## The Fermi velocity and density of states near the Fermi level of crystals of three elements

Using Quantum ESPRESSO 7.5 with LDA, the Fermi velocity and density of states near the Fermi level were calculated for 11 crystals of three elements, and the table below gives the values. Structural relaxation had already been done with PBE, and the calculations use those structures. The mean atomic mass in the table is not a result of the calculations but follows from the formula.

```
crystal,mean atomic mass (u),mean Fermi velocity (×10⁵ m/s),DOS within 0.2 eV of the Fermi level (states/eV per atom)
HfWC (P3m1),124.8,2.2,0.376
Ti2CN (Pmm2),30.4,2.3,0.765
ZrRu2W (P4/mmm),119.3,3.4,1.012
Cu2AgIr (P2/m),106.8,3.8,0.751
Al2NiCu (R3m),44.1,5.2,0.465
Hg2SeS (R-3m),128.1,5.4,0.532
MnCuSe2 (R-3m),69.1,6.1,0.304
ZrAlCu2 (Heusler),61.3,7.0,0.323
TlCdAg2 (Pmm2),133.1,9.9,0.306
CuAgAu2 (P4/mmm),141.3,10.6,0.294
Zn2CuAg (P4/mmm),75.5,12.0,0.255
```

Of all the entries, Zn2CuAg reaches the highest Fermi velocity and HfWC the lowest Fermi velocity, at 12.0 ×10⁵ m/s and 2.2 ×10⁵ m/s respectively. A tendency can be seen for the Fermi velocity to be lower in crystals whose density of states near the Fermi level is higher. Compared with HfWC, Cu2AgIr has the higher density of states near the Fermi level (0.751 states/eV per atom against 0.376 states/eV per atom). Even so, its Fermi velocity is higher: 3.8 ×10⁵ m/s against 2.2 ×10⁵ m/s.